Calculated densities of states near the Fermi level of crystals that contain boron

The table below lists the densities of states near the Fermi level of 7 crystals that contain boron, as calculated with PBE in FLEUR. The mean atomic mass is included for reference. It is obtained from the formula and does not depend on the calculations.

| crystal | DOS within 0.2 eV of the Fermi level (states/eV per atom) | mean atomic mass (u) |
|---|---|---|
| Ir2MoB4 (Immm) | 0.26 | 74.80 |
| B2SbN (P3m1) | 0.25 | 39.35 |
| Sc3PbB (Pm-3m) | 0.27 | 70.58 |
| Ti3VB4 (Pm) | 0.49 | 29.72 |
| ZrAlB4 (Pmmm) | 0.16 | 26.91 |
| CrFeB8 (C2/m) | 0.12 | 19.43 |
| ScVB4 (Pmmm) | 0.20 | 23.19 |

On the whole, density of states near the Fermi level and mean atomic mass move in the same direction across the table, although individual crystals depart from this. The comparison of Ti3VB4 with Ir2MoB4 runs against this tendency. Although the density of states near the Fermi level of Ti3VB4 is higher, at 0.49 states/eV per atom compared with 0.26 states/eV per atom, its mean atomic mass of 29.72 u is lower than the 74.80 u of Ir2MoB4.